Listed below are 8 crystals of space group P-3m1 together with their lattice parameter a and maximum zone-centre phonon frequency without LO shift. Each value is the result of an optB88-vdW calculation performed in SIESTA 5.4.2.

| crystal | a (Å) | max. phonon at Γ, no LO shift (cm⁻¹) |
|---|---|---|
| WMoN2 | 2.87 | 594 |
| CrS2 | 3.35 | 330 |
| Y2InN3 | 3.46 | 552 |
| CrSe2 | 3.55 | 242 |
| ZrTiS4 | 3.56 | 359 |
| CrTe2 | 3.86 | 218 |
| Na2CuCl3 | 3.89 | 255 |
| Sc4GeTe7 | 4.16 | 242 |

- The maximum zone-centre phonon frequency without LO shift ranges from 218 cm⁻¹ for CrTe2 to 594 cm⁻¹ for WMoN2.
- Crystals with a higher maximum zone-centre phonon frequency without LO shift tend to have a smaller lattice parameter a, although the relation is not strict.
- One departure from the trend concerns Na2CuCl3 and CrSe2. With a maximum zone-centre phonon frequency without LO shift of 255 cm⁻¹, Na2CuCl3 lies above CrSe2 at 242 cm⁻¹, but its lattice parameter a, 3.89 Å, is larger than that of CrSe2, 3.55 Å.